Results for films that contain magnesium, band gap and ionisation energy

The table lists band gap and ionisation energy for 8 films that contain magnesium, all calculated with LDA in CP2K 2026.2. Structures were relaxed beforehand with r2SCAN.

```
crystal          crystal structure    film  band gap (eV)  ionisation energy (eV)
Mg2Ge(111)            antifluorite  11.0 Å           0.52                     3.4
MgO(110)                 rock salt  10.4 Å           1.95                     4.9
MgSnAs2(110)                 I-42d   4.3 Å           1.27                     5.6
MgS2(11-20)                   R-3m   3.9 Å           1.49                     5.7
MgTiO3(0001)                   R-3  13.9 Å           3.53                     6.0
MgZn2Se3(11-20)               P3m1   4.1 Å           2.49                     6.1
MgCdS2(11-20)                 P3m1   6.1 Å           2.40                     6.3
Mg3Se2S(11-20)                P3m1   8.3 Å           2.68                     6.4
```

- At the top of the range sits MgTiO3(0001), with a band gap of 3.53 eV. Mg2Ge(111) is at the bottom with 0.52 eV.
- There is a general tendency for a higher ionisation energy to come with a larger band gap.
- Not every pair follows the tendency. The ionisation energy of MgCdS2(11-20) is higher than that of MgTiO3(0001) (6.3 eV versus 6.0 eV), while its band gap of 2.40 eV is smaller than the 3.53 eV of MgTiO3(0001).